Below are 16 crystals with the hcp structure with their lattice parameter a and density. Each value was computed in UPET at the PET-MAD-S 1.6 level.

| crystal | a (Å) | density (g/cm³) |
|---|---|---|
| Na | 3.7651 | 1.0 |
| Li | 3.0908 | 0.5 |
| La | 3.8597 | 6.3 |
| Zn | 2.5575 | 7.2 |
| Be | 2.2715 | 1.9 |
| Tl | 3.4907 | 11.3 |
| Ti | 2.9337 | 4.6 |
| Cd | 2.9449 | 8.4 |
| Nb | 2.8456 | 8.3 |
| Ag | 2.9025 | 10.3 |
| Re | 2.7594 | 21.0 |
| V | 2.5840 | 6.2 |
| Ta | 2.8897 | 16.2 |
| Mo | 2.7321 | 9.9 |
| Rh | 2.7038 | 12.3 |
| Al | 2.8161 | 2.8 |

The lattice parameter a is largest for La and smallest for Be. The two values are 3.8597 Å and 2.2715 Å. The density gives no useful guide to the lattice parameter a for these crystals. Density: 6.3 g/cm³ for La, 6.2 g/cm³ for V. Lattice parameter a: 3.8597 Å and 2.5840 Å. Close in the first, clearly apart in the second.